# Young's modulus and density of crystals with the rock-salt structure

For 6 crystals with the rock-salt structure, the Young's modulus and density were calculated with optB86b-vdW in VASP and collected in the table below.

| crystal | Young's modulus (GPa) | density (g/cm³) |
|---|---|---|
| YBi | 81.89 | 8.0 |
| YSb | 93.18 | 6.0 |
| YN | 304.04 | 5.9 |
| YAs | 132.53 | 5.6 |
| YP | 151.33 | 4.4 |
| MgO | 305.28 | 3.6 |

In most pairs of crystals, the one with the higher Young's modulus had the lower density. An example that did not follow was YN against YAs. The Young's modulus was 304.04 GPa for YN and 132.53 GPa for YAs, yet the density of YN (5.9 g/cm³) was higher than that of YAs (5.6 g/cm³). At the two ends of the range of density stood YBi with 8.0 g/cm³ and MgO with 3.6 g/cm³. The series YN 5.9 g/cm³, YP 4.4 g/cm³, YAs 5.6 g/cm³, YSb 6.0 g/cm³, YBi 8.0 g/cm³ differed in only one element, taken from successive rows of one group, yet its density followed no single direction. With almost equal Young's moduli, 304.04 GPa for YN and 305.28 GPa for MgO, the two crystals still differed clearly in density: 5.9 g/cm³ against 3.6 g/cm³.